Calculated distance to the site's neighbours and change in volume per atom for point defects in crystals that contain gallium

So what we're looking at is distance to the site's neighbours and change in volume per atom for 7 point defects in crystals that contain gallium, all calculated with PBE in VASP.

| crystal | crystal structure | defect | mean distance to neighbours (Å) | change in volume (%) |
|---|---|---|---|---|
| GaInN2 | Pmn2_1 | 12.5% S | 2.402 | 9.24 |
| AlGa2N3 | Cm | 8.33% S | 2.296 | 6.54 |
| GaCuS2 | Cm | 25% Mg, −1% biaxial strain in the (10-10) plane | 2.440 | 4.11 |
| Ga3In2P5 | Imm2 | Sn-doped, cell of 30 atoms | 2.613 | 2.59 |
| Ga3InP4 | P-43m | 25% Si | 2.460 | 2.06 |
| GaSb | zinc blende | 25% Se | 2.656 | -0.75 |
| Y2GaInN4 | P-42m | Zn-doped, cell of 32 atoms | 2.149 | -1.59 |

Distance to the site's neighbours and change in volume per atom don't seem to be connected in any clear way for these crystals.